## Comparison of films with (110) faces by electron affinity and band gap

The 9 films with (110) faces in the table were treated with LDA in Quantum ESPRESSO 7.5, and their electron affinity and band gap are given as calculated. Structural relaxation preceded these calculations and used PBEsol.

| crystal | crystal structure | film | electron affinity (eV) | band gap (eV) |
|---|---|---|---|---|
| SiO2(110) | – | 12 Å, O at the surface | 4.380 | 3.892 |
| LiI(110) | rock salt | 8.4 Å | 2.445 | 3.583 |
| HfO2(110) | I4_1/amd | 7.0 Å | 2.848 | 3.370 |
| BN(110) | – | 8 Å, B at the surface | 4.568 | 2.335 |
| ZnS(110) | – | 10 Å, S at the surface | 3.945 | 2.274 |
| Si(110) | diamond | 3.8 Å, H-capped | 3.193 | 2.043 |
| AlAgSe2(110) | I-42d | 10.4 Å | 4.412 | 1.582 |
| In2Se3(110) | Imm2 | 11.6 Å | 5.002 | 1.066 |
| HgS(110) | zinc blende | 16.6 Å | 5.557 | 0.147 |

- Crystals with a larger electron affinity tend to have a smaller band gap.
- The trend does not hold for SiO2(110) relative to HfO2(110). The electron affinity is larger for SiO2(110) (4.380 eV) than for HfO2(110) (2.848 eV), while the band gap is larger for SiO2(110) (3.892 eV) than for HfO2(110) (3.370 eV).
- The smallest electron affinity, 2.445 eV, belongs to LiI(110), and the largest, 5.557 eV, to HgS(110).